Using ABINIT with PBE, I obtained the defect formation energy and gap between filled and empty levels of 6 point defects in crystals that contain tin, listed in the table below.

| crystal | crystal structure | defect | defect formation energy (eV) | gap between filled and empty levels (eV) |
|---|---|---|---|---|
| Si2SnO6 | C2 | Si-on-Sn antisite, cell of 36 atoms | −4.240 | 3.337 |
| Si7Sn | P-43m | Si-on-Sn antisite, cell of 32 atoms | −0.716 | 0.367 |
| Si10GeSn | Cm | H interstitial, cell of 25 atoms | 1.232 | 0.000 |
| Sr2SnS4 | Ama2 | S-on-Sn antisite, cell of 28 atoms | 3.050 | 1.310 |
| Sn3N4 | Fd-3m | Sn vacancy (6-fold site), cell of 27 atoms | 7.046 | 0.000 |
| Ge2SnN4 | Pm | Ge vacancy (site 4 of 4), cell of 27 atoms | 7.897 | 0.000 |

Looking at the gaps between filled and empty levels and defect formation energies together, a larger gap between filled and empty levels is mostly accompanied by a lower defect formation energy. The tendency does not hold for the S-on-Sn antisite in Sr2SnS4 and the Si-on-Sn antisite in Si7Sn. The gap between filled and empty levels of the S-on-Sn antisite in Sr2SnS4 is larger (1.310 eV, against 0.367 eV for the Si-on-Sn antisite in Si7Sn). Its defect formation energy is higher (3.050 eV, against −0.716 eV). I treat all defects as neutral, and the reference for exchanged atoms is the pure elements.